Each row of the table is one of 10 films that contain silicon, and the columns give the electron affinity, band gap and ionisation energy. All values come from calculations with r2SCAN, run in VASP.

```
crystal          crystal structure              film  electron affinity (eV)  band gap (eV)  ionisation energy (eV)
Si3As3N(0001)               P6_3/m             7.7 Å                   4.195           0.78                     5.0
Si3Ge(110)                    Cmcm  19.0 Å, H-capped                   3.800           0.94                     4.7
ZnSiO3(11-20)                  R3m            11.0 Å                   3.801           3.33                     7.1
CdAg2SiTe4(100)              I-42m            12.5 Å                   4.634           1.01                     5.6
SnSiO4(110)                 C222_1             5.1 Å                   5.230           3.39                     8.6
SiGe(110)              zinc blende  11.7 Å, H-capped                   3.374           1.22                     4.6
HfSiC2(11-20)                 P3m1             8.4 Å                   2.423           1.45                     3.9
SiGe2(101)                I4_1/amd   7.7 Å, H-capped                   3.171           1.50                     4.7
SiGeO4(100)                   Cmmm            12.1 Å                   4.827           3.62                     8.4
Si2Ge3Sn(100)                I-4m2   4.1 Å, H-capped                   3.129           1.66                     4.8
```

Looking at the electron affinity and the ionisation energy side by side, the two tend to rise together. Not every pair follows the trend. SiGe(110), whose electron affinity is larger than that of Si2Ge3Sn(100) (3.374 eV versus 3.129 eV), has an ionisation energy of 4.6 eV, which is lower than the 4.8 eV found for Si2Ge3Sn(100). The electron affinity hardly separates Si3Ge(110) (3.800 eV) from ZnSiO3(11-20) (3.801 eV), whereas the ionisation energy does: 4.7 eV for Si3Ge(110) and 7.1 eV for ZnSiO3(11-20).